The elastic constant C13 and formation energy of 7 crystals that contain aluminium were calculated with SevenNet-l3i5 in SevenNet and are listed below.

```
crystal     structure  C13 (GPa)  formation energy (eV/atom)
Al3CoNiPt        P4mm      172.2                     -0.7574
ScAl3O6           R-3       66.9                     -3.0373
Al4CuRu          I422       80.8                     -0.4099
YAlGa2N4          R3m      108.9                     -0.6073
AlGa3Ag4O8       R-3m       81.4                     -1.4138
AlGa4N5          R-3m       97.9                     -0.2426
MnAlNi       P6_3/mmc       62.5                     -0.4258
```

Range of the formation energy: from -3.0373 eV/atom for ScAl3O6 to -0.2426 eV/atom for AlGa4N5. There is no clear relation between the formation energy and the elastic constant C13 of these crystals.